The table below gives the distance to the site's neighbours, substitution energy and maximum atomic spin moment of 9 point defects in crystals that contain zinc. All values were calculated with PBEsol in the unnamed code.

| crystal | crystal structure | defect | mean distance to neighbours (Å) | substitution energy (eV) | max. spin moment of an atom (μB) |
|---|---|---|---|---|---|
| MgZnO2 | Cm | Mn-doped, cell of 24 atoms | 2.0248 | 0.57 | 3.819 |
| InGaZnO4 | R3m | Fe-doped, cell of 49 atoms | 1.9555 | 1.99 | 3.765 |
| ZnS | P6_3mc | Cr-doped, cell of 32 atoms | 2.3387 | 1.67 | 3.270 |
| Zn3CoO4 | Pm | Mg-doped, cell of 32 atoms | 1.9701 | -2.38 | 2.212 |
| ZnH2O2 | – | Ni-doped, sheet, cell of 45 atoms | 2.0532 | 1.64 | 1.564 |
| ZnWO4 | P2/c | N-doped, cell of 24 atoms | 1.8625 | 4.85 | 0.452 |
| MgZn7O8 | P3m1 | P-doped, cell of 48 atoms | 2.2581 | 4.71 | 0.249 |
| ZrZnN2 | P3m1 | Ge-doped, cell of 36 atoms | 2.5261 | 3.93 | 0.228 |
| MgZnSiO4 | Imma | B-doped, cell of 56 atoms | 1.8548 | 3.73 | 0.082 |

The largest distance to the site's neighbours in the table belongs to Ge-doped ZrZnN2, at 2.5261 Å. The smallest belongs to B-doped MgZnSiO4, at 1.8548 Å. For this set of crystals, the substitution energy and the distance to the site's neighbours appear to vary independently of each other.

The defect energies refer to neutral defects, with atoms exchanged with the pure elements.